Table of maximum zone-centre phonon frequency without LO shift and elastic constant C11, crystals that contain hydrogen

The table lists the maximum zone-centre phonon frequency without LO shift and elastic constant C11 of 10 crystals that contain hydrogen, calculated with PBEsol in the unnamed plane-wave code.

```
crystal	max. phonon at Γ, no LO shift (cm⁻¹)	C11 (GPa)
Li4PH (I4_1/a)	918.37	42
Li2AgHF2 (P-3m1)	973.19	101
Zn2AsH (P4/mmm)	619.57	113
Mg2AsH (P4/mmm)	860.75	117
YH2 (fluorite)	1115.35	132
Sr2CaGa3Si3H3 (R3)	1118.31	157
Th2InH4 (I4/mcm)	1281.16	186
ThCo2H2 (P6/mmm)	1176.11	230
ZrH2 (I4/mmm)	1303.97	242
HfH2 (I4/mmm)	1374.75	260
```

In most cases, the elastic constant C11 is higher where the maximum zone-centre phonon frequency without LO shift is higher. Compare Li4PH and Zn2AsH: maximum zone-centre phonon frequency without LO shift 918.37 cm⁻¹ against 619.57 cm⁻¹, elastic constant C11 42 GPa against 113 GPa. Despite the higher maximum zone-centre phonon frequency without LO shift, Li4PH has the lower elastic constant C11. Likewise, Li2AgHF2 has a higher maximum zone-centre phonon frequency without LO shift than Mg2AsH (973.19 cm⁻¹, 860.75 cm⁻¹), and still its elastic constant C11 of 101 GPa is lower than the 117 GPa found for Mg2AsH. Of all entries, HfH2 shows the highest maximum zone-centre phonon frequency without LO shift (1374.75 cm⁻¹) and Zn2AsH the lowest maximum zone-centre phonon frequency without LO shift (619.57 cm⁻¹).